# Crystals of space group P4mm and their c-axis product of resistivity and mean free path, formation energy, c-axis Drude plasma energy and volume per atom

Below you'll find the c-axis product of resistivity and mean free path, formation energy, c-axis Drude plasma energy and volume per atom of 6 crystals of space group P4mm. Everything was calculated in VASP 6.6.1 at the PBE level.

```
crystal	c-axis product of resistivity and mean free path (×10⁻¹⁶ Ω m²)	formation energy (eV/atom)	c-axis Drude plasma energy (eV)	volume per atom (Å³)
NiCu2Ag	9.97	0.1090	5.8	13.1
Fe2PdPt	18.60	-0.0860	4.6	13.9
TiTaCoRu	13.21	-0.4003	3.9	14.7
TiNiRuW	12.42	-0.1582	3.6	14.3
TaAlCoCu	26.81	-0.2498	3.0	13.5
TiNbCr2N2	29.15	-0.9549	2.7	10.8
```

There's a general trend here: the higher the c-axis Drude plasma energy, the higher the formation energy, more or less. TiTaCoRu and TiNiRuW don't follow the trend. The c-axis Drude plasma energy of TiTaCoRu is 3.9 eV, that of TiNiRuW 3.6 eV, yet TiTaCoRu has the lower formation energy: −0.4003 eV/atom against −0.1582 eV/atom. The highest formation energy in the table belongs to NiCu2Ag, at 0.1090 eV/atom, and the lowest to TiNbCr2N2, at −0.9549 eV/atom. Of the crystals listed, 3 contain titanium. Their formation energy averages −0.5045 eV/atom, against −0.0756 eV/atom for the remaining ones. PBE usually gives volumes slightly larger than measured, so its densities come out slightly too low.